We calculated the median optical transition energy and refractive index at 589 nm of 8 crystals that contain magnesium with r2SCAN (shifted to the HSE06 gap) in VASP. The results are collected in the table. Mean atomic masses are obtained from the chemical formula, not from the calculations.

```
crystal               mean atomic mass (u)  median optical transition energy (eV)  refractive index at 589 nm
MgAg2SnSe4 (I-4)                        84                                    5.4                        2.89
Mg2Ag4GeSnSe8 (C2)                      81                                    5.6                        2.91
MgAg2GeSe4 (I-4)                        79                                    5.7                        2.94
Mg2Zn3TeS4 (R3m)                        50                                    7.0                        2.35
MgZnGa2In2O8 (Pm)                       42                                   10.9                        1.88
CsMg4AsN2 (P4/mmm)                      42                                    5.3                        2.51
MgGeP2 (I-42d)                          40                                    5.1                        3.21
Mg2Si (antifluorite)                    26                                    3.4                        4.62
```

The refractive index at 589 nm ranges from 1.88 for MgZnGa2In2O8 to 4.62 for Mg2Si. As a tendency, the median optical transition energy is lower for the crystals with a higher refractive index at 589 nm. MgAg2GeSe4 does not follow this tendency: its refractive index at 589 nm is higher than that of CsMg4AsN2 (2.94 compared with 2.51), yet its median optical transition energy is higher (5.7 eV compared with 5.3 eV).

Not all of these crystals are necessarily accessible in practice. The calculations do not address this, and some structures are purely hypothetical.